# Results for crystals that contain selenium: effective hole mass and formation energy

Below are the calculated effective hole mass and formation energy of 6 crystals that contain selenium. The calculations used PBE+D3(BJ) as implemented in Quantum ESPRESSO 7.5.

| crystal | hole mass (mₑ) | formation energy (eV/atom) |
|---|---|---|
| GaIn3Se4 (Cm) | 0.1 | -0.484 |
| GaIn3Se3S (Cm) | 0.2 | -0.517 |
| AlAuSe2 (Pmn2_1) | 0.3 | -0.347 |
| ZnSnSe2 (R3m) | 0.3 | -0.397 |
| Sn5Se7S3 (Cm) | 0.7 | -0.411 |
| Sb4Te3Se3 (Pmn2_1) | 0.8 | -0.159 |

On the whole, effective hole mass and formation energy rise together in this table: where the effective hole mass is larger, the formation energy is mostly higher too. The tendency does not hold for Sn5Se7S3 and AlAuSe2. Although the effective hole mass of Sn5Se7S3 is larger (0.7 mₑ compared with 0.3 mₑ), its formation energy of -0.411 eV/atom is lower than the -0.347 eV/atom of AlAuSe2. In effective hole mass, the table spans from GaIn3Se4, at 0.1 mₑ, up to Sb4Te3Se3, at 0.8 mₑ.